**Table of crystals of two elements with their computed minimum direct gaps**

What you see in the table are the minimum direct gaps of 8 crystals of two elements, calculated with PBE using GPAW 26.7.0. These calculations use structures that were relaxed with a different method, PBEsol. The mean atomic mass is not a calculated result. It follows directly from the formula.

<table>
<tr><th>crystal</th><th>minimum direct gap (eV)</th><th>mean atomic mass (u)</th></tr>
<tr><td>TlCl (CsCl type)</td><td>1.89</td><td>119.91</td></tr>
<tr><td>CuBr (zinc blende)</td><td>0.27</td><td>71.72</td></tr>
<tr><td>TeO2 (P2_12_12_1)</td><td>2.91</td><td>53.20</td></tr>
<tr><td>LiBr (wurtzite)</td><td>5.01</td><td>43.42</td></tr>
<tr><td>Si7Sn (Amm2)</td><td>0.38</td><td>39.41</td></tr>
<tr><td>Si3Ge (Pmn2_1)</td><td>0.63</td><td>39.22</td></tr>
<tr><td>Nb2O5 (I4/mmm)</td><td>1.05</td><td>37.97</td></tr>
<tr><td>MgS (rock salt)</td><td>3.77</td><td>28.18</td></tr>
</table>

Of all the crystals here, LiBr has the largest minimum direct gap, at 5.01 eV, and CuBr has the smallest, at 0.27 eV. The mean atomic mass and the minimum direct gap seem unrelated for these crystals, at least in any way the table makes clear.